Computed density of states near the Fermi level and substitution energy for point defects in crystals that contain molybdenum

We calculated the density of states near the Fermi level and substitution energy of 7 point defects in crystals that contain molybdenum with rev-vdW-DF2, using CP2K, and collected the results in this table.

| crystal | crystal structure | defect | DOS within 0.4 eV of the Fermi level (states/eV per atom) | substitution energy (eV) |
|---|---|---|---|---|
| TiMoTe3Se | P3m1 | Br-doped, cell of 24 atoms | 0.52 | 0.350 |
| TaMoSe2S2 | P3m1 | Cl-doped, cell of 24 atoms | 0.50 | 0.255 |
| TiMoTe2Se2 | P3m1 | Br-doped, cell of 24 atoms | 0.45 | -1.175 |
| ZrMoTe2Se2 | P3m1 | As-doped, cell of 24 atoms | 0.41 | 1.595 |
| TaMoTeSe3 | P3m1 | N-doped, cell of 24 atoms | 0.37 | -0.291 |
| TaMoSe4 | P-6m2 | Nb-doped, cell of 24 atoms | 0.37 | -0.146 |
| TaMoS4 | P-6m2 | Te-doped, cell of 24 atoms | 0.32 | 1.775 |

Knowing the density of states near the Fermi level of a crystal here doesn't tell you much about its substitution energy. The substitution energy ranges from -1.175 eV for Br-doped TiMoTe2Se2 up to 1.775 eV for Te-doped TaMoS4.